Calculated maximum zone-centre phonon frequency without LO shift, mean nearest-neighbour distance and minimum optical phonon frequency of crystals that contain strontium

Here the maximum zone-centre phonon frequency without LO shift, mean nearest-neighbour distance and minimum optical phonon frequency of 8 crystals that contain strontium are shown. Each value was calculated in MACE 0.3.16, with MACE-MPA-0 as the method.

```
crystal              max. phonon at Γ, no LO shift (cm⁻¹)  mean nearest-neighbour distance (Å)  min. optical phonon at Γ (cm⁻¹)
SrPbSe2 (R-3m)                                     139.40                                 3.14                             46.2
SrIn2As2 (P6_3/mmc)                                183.85                                 2.84                             30.6
SrLaGa8 (C2/m)                                     219.11                                 2.74                             25.8
SrHfNi4Si4 (C2/m)                                  375.74                                 2.42                             76.4
Sr2NbSnO6 (I4/m)                                   522.19                                 2.18                            −80.1
SrCa2Pd3O6 (Cmmm)                                  579.22                                 2.16                           −142.0
Sr2Sb2S3O2 (C2/m)                                  612.25                                 2.35                            −61.1
Sr3HfTi2O9 (Cmmm)                                  821.64                                 2.13                           −203.1
```

The smallest mean nearest-neighbour distance in this set, 2.13 Å, belongs to Sr3HfTi2O9, and the largest mean nearest-neighbour distance, 3.14 Å, belongs to SrPbSe2. It can be seen that maximum zone-centre phonon frequency without LO shift and mean nearest-neighbour distance mostly run in opposite directions: the crystals with a higher maximum zone-centre phonon frequency without LO shift usually have a smaller mean nearest-neighbour distance. Not all crystals follow the trend, as Sr2Sb2S3O2 and Sr2NbSnO6 show. The maximum zone-centre phonon frequency without LO shift is higher for Sr2Sb2S3O2 (612.25 cm⁻¹ versus 522.19 cm⁻¹), but the mean nearest-neighbour distance of Sr2Sb2S3O2, 2.35 Å, is larger than that of Sr2NbSnO6, 2.18 Å. By convention, imaginary phonon frequencies are listed here as negative numbers. If one of them appears, it is concluded that the structure is not stable in the form given.